The minimum direct gap and effective electron mass of 8 crystals that contain copper were calculated with PBEsol in VASP 6.6.1, and the results are collected in the following table.

```
crystal	minimum direct gap (eV)	electron mass (mₑ)
NaCuCl2 (Amm2)	1.145	0.288
NaLiCu2Se2 (Immm)	0.818	0.365
La4Cu2AgAuSe8 (P2)	0.954	0.387
CuH (wurtzite)	1.416	0.438
ScCuS2 (P3m1)	1.487	0.671
Y3CuTeSeS3 (P-6)	1.677	0.956
ScCuSeS (Pmm2)	1.595	0.964
CuReO4 (Fd-3m)	1.837	2.477
```

The minimum direct gap ranges from 0.818 eV for NaLiCu2Se2 to 1.837 eV for CuReO4. Minimum direct gap and effective electron mass are positively correlated in this set: crystals whose minimum direct gap is larger mostly have a larger effective electron mass. Compared with NaLiCu2Se2, NaCuCl2 combines a larger minimum direct gap (1.145 eV versus 0.818 eV) with a smaller effective electron mass (0.288 mₑ versus 0.365 mₑ), contrary to the tendency stated above. Among the entries, 3 crystals contain sulfur. Their mean minimum direct gap is 1.586 eV, against 1.234 eV for the rest of the table.

Calculations such as these cannot establish that every crystal listed can be made. Some of them exist only on paper.